For 10 elemental crystals, the volume per atom and density below were calculated with PBEsol in VASP 6.6.1.

| crystal | volume per atom (Å³) | density (g/cm³) |
|---|---|---|
| F (fcc) | 9.1 | 3.47 |
| Fe (fcc) | 9.9 | 9.39 |
| Ru (Cmce) | 14.3 | 11.76 |
| Zn (I4_1/amd) | 16.1 | 6.74 |
| Ta (bcc) | 17.7 | 17.00 |
| As (I4/mmm) | 18.8 | 6.60 |
| Li (P6/mmm) | 20.0 | 0.58 |
| Tb (hcp) | 30.4 | 8.69 |
| Bi (Pm-3n) | 30.8 | 11.26 |
| Pb (I4/mcm) | 31.6 | 10.90 |

The largest volume per atom belongs to Pb, at 31.6 Å³, and the smallest volume per atom to F, at 9.1 Å³. Here the volume per atom does not follow the density in any clear pattern. Divide the mean atomic mass (u) by the volume per atom (Å³) and multiply by 1.6605. The result is the density in g/cm³.